This table gathers calculated values of band gap and effective hole mass for 7 crystals that contain magnesium. The calculations used LAK and were run in VASP. All structures had been relaxed with HSE06 before these calculations.

| crystal | structure | band gap (eV) | hole mass (mₑ) |
|---|---|---|---|
| MgAlNO | Pmc2_1 | 3.830 | 1.51 |
| MgSiP2 | I-42d | 1.996 | 0.41 |
| Mg5HgSe2S4 | P3m1 | 1.887 | 0.55 |
| Mg3Hg2Se5 | I-4m2 | 1.184 | 0.46 |
| MgZn2P2 | P-3m1 | 1.156 | 0.36 |
| MgSn2Pb2Se5 | Imm2 | 0.510 | 0.21 |
| MgHg2PbTe4 | R3m | 0.437 | 0.19 |

The band gap and the effective hole mass broadly rise together: where the band gap is larger, the effective hole mass is mostly larger. MgSiP2 and Mg5HgSe2S4 go against this trend: MgSiP2 has the larger band gap of the two (1.996 eV against 1.887 eV), yet its effective hole mass is smaller (0.41 mₑ against 0.55 mₑ).